# Table of crystals of space group Amm2 with mean nearest-neighbour distance and Drude plasma energy

The following table holds mean nearest-neighbour distance and Drude plasma energy of 9 crystals of space group Amm2, as computed with PBEsol in the unnamed plane-wave code.

```
crystal   mean nearest-neighbour distance (Å)  Drude plasma energy (eV)
ZrTiW2N2                               2.0482                       4.2
ZrW2MoN2                               2.0568                       2.8
HfTi3N2                                2.0893                       3.8
Nb3CN2                                 2.0839                       3.5
LuNiC2                                 1.8004                       3.3
TiAl4Mo                                2.6601                       3.6
TaNbRuN3                               2.1480                       3.3
Ta2MoCN2                               2.0520                       3.6
Mo2Si3Ge                               2.5978                       2.3
```

The mean nearest-neighbour distance does not follow the Drude plasma energy in any clear way here. For the mean nearest-neighbour distance, TiAl4Mo leads the table with 2.6601 Å, and LuNiC2 comes last with 1.8004 Å.